### Crystals of space group P-62m compared by formation energy, density and effective electron mass

Here we look at 6 crystals of space group P-62m. For each one, the formation energy, density and effective electron mass were computed with PBE+D3(BJ), using VASP, and the results are collected in the table.

| crystal | formation energy (eV/atom) | density (g/cm³) | electron mass (mₑ) |
|---|---|---|---|
| Ga3Se3N | -0.18 | 3.9 | 0.3 |
| Al2GaB3As3N3 | -0.06 | 3.8 | 0.3 |
| AlGa2B3As3N3 | 0.06 | 4.1 | 0.3 |
| ScB5N6 | -1.00 | 2.7 | 0.7 |
| InB5N6 | -0.72 | 3.5 | 1.0 |
| AlB5N6 | -1.09 | 2.4 | 1.0 |

Sort the rows by density and the formation energy mostly climbs along with it, so a higher density usually means a higher formation energy. The trend breaks for Ga3Se3N and Al2GaB3As3N3: Ga3Se3N has a higher density (3.9 g/cm³, against 3.8 g/cm³ for Al2GaB3As3N3), but the formation energy of Ga3Se3N is lower, at -0.18 eV/atom against -0.06 eV/atom. Group the crystals by whether they contain gallium. The 3 that do have a mean density of 3.9 g/cm³, the others one of 2.9 g/cm³.